# Calculated band gap on the k-point mesh and maximum atomic spin moment of crystals that contain cobalt

The table below lists the band gap on the k-point mesh and maximum atomic spin moment of 13 crystals that contain cobalt, calculated with r2SCAN in VASP. Before these calculations, the structures were relaxed with PBE+U. Gaps under 0.1 eV are given as zero.

```
crystal              gap on the k-point mesh (eV)  max. spin moment of an atom (μB)
TiVCoO4 (Imma)                                0.0                               2.5
Cr2Co3O8 (Cmce)                               0.0                               2.5
YFe4Co3O12 (Im-3)                             0.0                               4.1
Zn7Fe2CoO10 (P1)                              0.0                               3.7
Mn8ZnCo3O16 (P-4m2)                           0.0                               3.7
SrInCo4O7 (Cmc2_1)                            0.0                               2.8
Fe3Co3O8 (R-3m)                               0.1                               4.1
La3HfCo5O14 (P1)                              0.4                               2.9
CaCo2Si2O8 (P1)                               0.6                               3.0
GaCoO3 (Cmcm)                                 0.7                               2.7
VCo3AsO8 (C2/m)                               1.1                               2.7
LiMn2CoO6 (C2/m)                              1.5                               2.9
K2CoSi2O6 (C222_1)                            2.2                               2.6
```

The 3 crystals that contain iron have a mean band gap on the k-point mesh of 0.0 eV, and the others one of 0.7 eV. No clear connection between the maximum atomic spin moment and the band gap on the k-point mesh can be seen among these crystals.

Whether each of these crystals can actually be made is not decided by such calculations, and some exist only on paper.